The volume per atom and density tabulated here were calculated for 10 crystals that contain nitrogen. The calculations used PBE and were run in VASP. Unlike the other columns, the mean atomic mass is taken from the formula rather than from the calculations.

\begin{tabular}{lrrrr}
\hline
crystal & structure & volume per atom (Å³) & mean atomic mass (u) & density (g/cm³) \\
\hline
Na4IN & P2/m & 30.16 & 38.8 & 2.1 \\
HoMoN2 & P6/mmm & 21.56 & 72.2 & 5.6 \\
Mg3Sn2N2 & I4/mmm & 18.00 & 48.3 & 4.5 \\
ZnGe2N2 & P6mm & 16.52 & 47.7 & 4.8 \\
Zr3C2N & P6/mmm & 15.89 & 52.0 & 5.4 \\
Al2N3 & P-3m1 & 13.02 & 19.2 & 2.4 \\
Al3RuN & Pmma & 12.16 & 39.2 & 5.4 \\
TaZnAl2N4 & P3m1 & 11.93 & 44.5 & 6.2 \\
SiN2 & P6\_3/mmc & 11.66 & 18.7 & 2.7 \\
AlB2N3 & I4/mmm & 6.68 & 15.1 & 3.8 \\
\hline
\end{tabular}

The density ranges from 2.1 g/cm³ for Na4IN up to 6.2 g/cm³ for TaZnAl2N4. There is a general tendency for the density to be higher where the mean atomic mass is higher, although the pattern is not strict. An exception is Na4IN compared with AlB2N3: although the mean atomic mass of Na4IN is higher (38.8 u against 15.1 u), its density is lower (2.1 g/cm³ against 3.8 g/cm³). Volume per atom decides the comparison here. At 30.16 Å³ for Na4IN and 6.68 Å³ for AlB2N3, it more than offsets the heavier atoms of Na4IN, which is why Na4IN is less dense. A near match in mean atomic mass, 38.8 u for Na4IN and 39.2 u for Al3RuN, does not carry over to the density, which is 2.1 g/cm³ and 5.4 g/cm³ respectively.